### Calculated mean nearest-neighbour distance and formation energy of crystals that contain hafnium

Below are 20 crystals that contain hafnium with their mean nearest-neighbour distance and formation energy. All values were calculated with r2SCAN in VASP 6.6.1.

| crystal | structure | mean nearest-neighbour distance (Å) | formation energy (eV/atom) |
|---|---|---|---|
| Mg2ZrHfO6 | P4/mmm | 2.1886 | −2.83 |
| BaSrHfTiO6 | Pmmm | 2.1637 | −3.59 |
| HfTiVN3 | P-3m1 | 2.1358 | −1.69 |
| HfNi4AsP | Cmmm | 2.3144 | −0.66 |
| Sr3Hf3In2C2 | P-4m2 | 2.5663 | −0.10 |
| Hf5C2N3 | R-3m | 2.2654 | −1.73 |
| Hf2Ta3NbC6 | Pm | 2.2456 | −0.91 |
| ZrHf2TiO8 | I-4 | 1.9716 | −3.72 |
| HfNiRu2Si4 | Pm | 2.3574 | −0.46 |
| Zr2HfTi3N6 | Cm | 2.1720 | −1.94 |
| HfTa4NbC6 | P3m1 | 2.2399 | −0.79 |
| Hf3GeO8 | P2/m | 1.9942 | −3.34 |
| HfNb2N3 | P2/m | 2.1987 | −1.45 |
| Zr3HfS8 | C2/m | 2.5564 | −1.50 |
| Zr3Hf4TiO4 | Cm | 2.2656 | −1.92 |
| Hf3AlC | Cmcm | 2.3912 | −0.72 |
| HfAl | Cmcm | 2.7407 | −0.45 |
| ZrHfPb2O6 | Amm2 | 2.0973 | −2.81 |
| Hf5N5O2 | C2/m | 2.1598 | −2.44 |
| ZrHfO4 | Pban | 2.0498 | −3.83 |

There is a general tendency for the mean nearest-neighbour distance to be larger where the formation energy is higher. There are exceptions, such as HfTiVN3 compared with Mg2ZrHfO6. The formation energy is higher for HfTiVN3, at −1.69 eV/atom rather than −2.83 eV/atom, and yet the mean nearest-neighbour distance is smaller, at 2.1358 Å rather than 2.1886 Å.

Of all the crystals here, Sr3Hf3In2C2 has the highest formation energy (−0.10 eV/atom) and ZrHfO4 the lowest (−3.83 eV/atom). The mean formation energy is −3.06 eV/atom for the 8 crystals that contain oxygen and −1.03 eV/atom for all the others.